Please find below the effective hole mass, effective electron mass and energy above the bulk of 6 sheets that contain selenium, which I calculated with r2SCAN+D3(BJ) in the unnamed plane-wave code.

```
crystal,form,hole mass (mₑ),electron mass (mₑ),energy above the bulk (J/m²)
ScSiSe3,4 layers,4.695,0.6,0.327
Mo3TeSeS4,3 layers,1.404,0.5,0.477
Mo2SeS3,2 layers,1.188,0.5,0.470
Al2Se5,4 layers,0.660,0.3,0.309
Sb4Se3S3,single layer,0.455,0.2,0.285
Bi2Sb2Te5Se,2 layers,0.605,0.1,0.307
```

The effective hole mass and the energy above the bulk tend to rise together: crystals with a larger effective hole mass mostly show a higher energy above the bulk. An exception can be seen in ScSiSe3, whose effective hole mass (4.695 mₑ) is larger than that of Mo3TeSeS4 (1.404 mₑ), while its energy above the bulk (0.327 J/m²) is lower than that of Mo3TeSeS4 (0.477 J/m²). The energy above the bulk ranges from 0.285 J/m² for Sb4Se3S3 to 0.477 J/m² for Mo3TeSeS4. The mean energy above the bulk is 0.411 J/m² for the 3 crystals that contain sulfur, against 0.314 J/m² for the rest.